The table lists the mean nearest-neighbour distance and band gap of 8 crystals of space group R-3, calculated with PBEsol in Quantum ESPRESSO 7.5. The mean atomic mass followed from the formula and was not part of the calculated results.

```
crystal,mean nearest-neighbour distance (Å),mean atomic mass (u),band gap (eV)
Cr2Se3,2.484,68.2,0.0
Ba2SrWO6,2.130,64.2,3.0
La4AlGa3O12,2.037,49.2,4.2
La2AlRuO6,2.012,50.2,0.0
Hg2GePbO6,2.007,77.7,0.0
NaNbO3,1.988,32.8,4.1
MnGeO3,1.919,35.1,1.1
Ba2CdB6O12,1.533,30.7,4.4
```

Crystals with a higher mean atomic mass mostly had a smaller band gap. One exception was Ba2SrWO6: its mean atomic mass was higher than that of La2AlRuO6 (64.2 u against 50.2 u), yet its band gap was larger (3.0 eV against 0.0 eV).